Crystals that contain aluminium: volume per atom and formation energy

For 9 crystals that contain aluminium, the volume per atom and formation energy were calculated with r2SCAN-L, using VASP 6.6.1, and the results are collected in the table. Mean atomic masses were worked out from the formulas and do not depend on the method of calculation.

| crystal | volume per atom (Å³) | formation energy (eV/atom) | mean atomic mass (u) |
|---|---|---|---|
| Al4Ni3Ag (Cmmm) | 12.882 | −0.472 | 49.0 |
| Al2Cu (I4_1/amd) | 14.799 | −0.097 | 39.2 |
| Sc3AlCu2 (P4/mmm) | 17.751 | −0.345 | 48.2 |
| AlP (P4_2/mnm) | 21.230 | −0.672 | 29.0 |
| Al2GaAs3 (P3m1) | 22.874 | −0.543 | 58.1 |
| Al4Te3S (Pm-3m) | 23.138 | −0.231 | 65.3 |
| Al2InAs3 (P3m1) | 24.691 | −0.492 | 65.6 |
| Y3Mg2Al (P-3m1) | 25.449 | −0.253 | 57.1 |
| AlSb (Cm) | 25.604 | 0.141 | 74.4 |

The largest volume per atom in this set belongs to AlSb (25.604 Å³) and the smallest to Al4Ni3Ag (12.882 Å³). Crystals with a higher mean atomic mass tend to have a larger volume per atom as well. The mean atomic mass of Al4Ni3Ag is higher than that of AlP, 49.0 u compared with 29.0 u, and still its volume per atom is smaller: 12.882 Å³ for Al4Ni3Ag, 21.230 Å³ for AlP.